Maximum gap near the Fermi level, distance to the site's neighbours and change in volume per atom for a set of point defects in crystals that contain phosphorus

The table lists 9 point defects in crystals that contain phosphorus with their maximum gap near the Fermi level, distance to the site's neighbours and change in volume per atom. We calculate all values with PBEsol in the unnamed code.

| crystal | crystal structure | defect | max. gap near the Fermi level (eV) | mean distance to neighbours (Å) | change in volume (%) |
|---|---|---|---|---|---|
| KPH2O4 | Fdd2 | Ge-doped, cell of 32 atoms | 4.9 | 1.765 | 4.2 |
| Li2PNO2 | Cmc2_1 | 25% C | 4.1 | 1.728 | 2.2 |
| Na4TiP2O9 | Cmme | Cd-doped, cell of 32 atoms | 3.5 | 2.308 | -0.1 |
| Ga5AsP4 | Cm | Mg-doped, cell of 30 atoms | 1.4 | 2.480 | 1.1 |
| AlGa4InAs2P4 | Cm | Si-doped, cell of 36 atoms | 1.1 | 2.392 | 0.5 |
| MgGeP2 | I-42d | 25% Ag | 0.9 | 2.461 | -1.5 |
| Na2Ge3P3 | C2/m | Ca-doped, cell of 32 atoms | 0.9 | 3.329 | -0.6 |
| Al3In5As4P4 | Cm | Sn-doped, cell of 32 atoms | 0.5 | 2.598 | 0.4 |
| YAlAsP | Pmm2 | S-doped, cell of 32 atoms | 0.5 | 2.584 | -0.5 |

- The 3 crystals that contain oxygen have a mean maximum gap near the Fermi level of 4.2 eV. The others have a mean of 0.9 eV.
- Crystals with a larger distance to the site's neighbours mostly have a smaller maximum gap near the Fermi level.
- An exception is Ca-doped Na2Ge3P3 against S-doped YAlAsP: Ca-doped Na2Ge3P3 has the larger distance to the site's neighbours of the two (3.329 Å against 2.584 Å), yet its maximum gap near the Fermi level of 0.9 eV is larger than that of S-doped YAlAsP (0.5 eV).